Calculated values of maximum shift of a host atom, defect formation energy and outward shift of the neighbours are given below for 9 silicon vacancies. All were obtained with PBEsol in GPAW.

```
crystal	crystal structure	defect	max. shift of a host atom (Å)	defect formation energy (eV)	mean outward shift of neighbours (Å)
CaSi2	R-3m	Si vacancy (site 1 of 2), cell of 23 atoms	0.469	0.785	-0.434
W2MoSi5Ge	Cm	Si vacancy (next to 3 Ge, 1 Mo, 2 Si and 4 W), cell of 26 atoms	0.196	2.571	-0.019
SiGe	Cmc2_1	Si vacancy, +2.4% biaxial strain in the (10-10) plane, cell of 31 atoms	0.322	2.766	-0.214
Si5C	P3m1	Si vacancy (site 1 of 5), cell of 23 atoms	0.447	1.888	-0.379
Si	C2/m	Si vacancy (site 3 of 4), cell of 31 atoms	0.612	2.555	-0.381
Si7Ge5	Cm	Si vacancy (site 5 of 7), cell of 35 atoms	0.312	2.946	-0.257
SiGe2	P3m1	Si vacancy (site 2 of 2), +4.5% biaxial strain in the (0001) plane, cell of 23 atoms	0.641	2.430	-0.158
Si7Sn	Pm	Si vacancy (site 2 of 7), −1% biaxial strain in the (001) plane, cell of 31 atoms	2.013	1.359	-0.564
Si3Ge	C2/m	Si vacancy (next to 2 Ge and 2 Si), cell of 31 atoms	0.376	3.102	-0.330
```

The maximum shift of a host atom and the defect formation energy tend to move in opposite directions, a larger maximum shift of a host atom usually being accompanied by a lower defect formation energy. One departure from this is found for the Si vacancy in Si3Ge compared with the Si vacancy in W2MoSi5Ge. The maximum shift of a host atom is larger for the Si vacancy in Si3Ge (0.376 Å against 0.196 Å), but the defect formation energy is higher (3.102 eV against 2.571 eV). A further exception is found for the Si vacancy in Si and the Si vacancy in Si5C: the Si vacancy in Si has the larger maximum shift of a host atom (0.612 Å against 0.447 Å), yet its defect formation energy is higher (2.555 eV against 1.888 eV). Among the 5 crystals that contain germanium, the maximum shift of a host atom averages 0.369 Å, against 0.885 Å among the others.